### Table of change in volume per atom and substitution energy for aluminium-doped crystals that contain carbon

Values of change in volume per atom and substitution energy for 10 aluminium-doped crystals that contain carbon. They were calculated in VASP 6.6.1 with r2SCAN.

```
crystal  crystal structure                      defect  change in volume (%)  substitution energy (eV)
SiSnC2                 R3m  Al-doped, cell of 28 atoms                  −2.2                    −1.943
Si4GeC                P3m1  Al-doped, cell of 24 atoms                  −0.6                     0.092
GeCS4                  I-4  Al-doped, cell of 30 atoms                  −0.6                    −0.796
GeC                   P3m1  Al-doped, cell of 30 atoms                   0.2                    −0.007
SnGeSiC             P6_3mc  Al-doped, cell of 32 atoms                   0.4                     0.744
Si3GeC2                 Cm  Al-doped, cell of 24 atoms                   0.6                    −0.435
ZrSiC2                 R3m  Al-doped, cell of 28 atoms                   1.0                     0.669
SiC                 P6_3mc  Al-doped, cell of 32 atoms                   1.0                     1.685
TiSiC2                P3m1  Al-doped, cell of 32 atoms                   1.1                     1.412
C                  diamond  Al-doped, cell of 54 atoms                   3.4                     7.657
```

There is a tendency here. Crystals with a larger change in volume per atom usually have a higher substitution energy. Al-doped Si3GeC2 goes against this: its change in volume per atom is larger than that of Al-doped Si4GeC (0.6 % against −0.6 %), yet its substitution energy is lower (−0.435 eV against 0.092 eV). Al-doped C has the largest change in volume per atom in the table, 3.4 %. Al-doped SiSnC2 has the smallest change in volume per atom, −2.2 %. The energies listed assume neutral defects and the pure elements as the source and sink of atoms.